Calculated maximum atomic spin moment and band gap of crystals of space group Fm-3m that contain chlorine

The data cover 6 crystals of space group Fm-3m that contain chlorine. Their maximum atomic spin moment and band gap were computed in VASP 6.6.1 at the r2SCAN level. The crystal structures had been relaxed with PBEsol before these calculations. The mean atomic mass is not a result of the calculations. It follows from the formula.

\begin{tabular}{lrrr}
\hline
crystal & mean atomic mass (u) & max. spin moment of an atom (μB) & band gap (eV) \\
\hline
Cs2ReCl6 & 73.9 & 2.464 & 1.811 \\
Rb2DyCuCl6 & 61.0 & 4.671 & 0.000 \\
K2ReCl6 & 53.0 & 2.469 & 1.630 \\
Na2ReCl6 & 49.4 & 2.469 & 1.514 \\
ZrVCl6 & 44.4 & 2.535 & 1.052 \\
Li6CoCl8 & 25.6 & 2.590 & 0.000 \\
\hline
\end{tabular}

The 3 crystals that contain rhenium have a mean band gap of 1.652 eV. The other crystals have a mean of 0.351 eV. In most cases, the crystal with the larger band gap has the smaller maximum atomic spin moment. Some pairs break this pattern.